**Calculated minimum direct gaps of crystals with the cubic perovskite structure**

Calculated with G0W0@LDA in ABINIT, the minimum direct gaps of 16 crystals with the cubic perovskite structure are collected in the table below. Structures used here had been relaxed beforehand with r2SCAN. No calculation is behind the mean atomic mass. It is fixed by the formula.

| crystal | mean atomic mass (u) | minimum direct gap (eV) |
|---|---|---|
| CaLiBr3 | 57.35 | 5.32 |
| NaCaBr3 | 60.56 | 5.51 |
| NaCdCl3 | 48.35 | 4.93 |
| CsCaBr3 | 82.54 | 6.68 |
| CaTlBr3 | 96.83 | 5.52 |
| CaZrO3 | 35.86 | 5.59 |
| CaHfO3 | 53.31 | 5.89 |
| CaTiO3 | 27.19 | 3.93 |
| NaNbO3 | 32.78 | 3.65 |
| LiNbO3 | 29.57 | 3.73 |
| SrTiO3 | 36.70 | 3.73 |
| BaTiO3 | 46.64 | 3.25 |
| KZnF3 | 32.29 | 9.32 |
| KCaF3 | 27.23 | 10.36 |
| AgNbO3 | 49.75 | 2.92 |
| CsCdCl3 | 70.33 | 4.27 |

In this set, knowing the minimum direct gap of a crystal says little about its mean atomic mass. Minimum direct gap decreases at every step of the series CaTiO3 3.93 eV, SrTiO3 3.73 eV, BaTiO3 3.25 eV, where a single element moves down its group.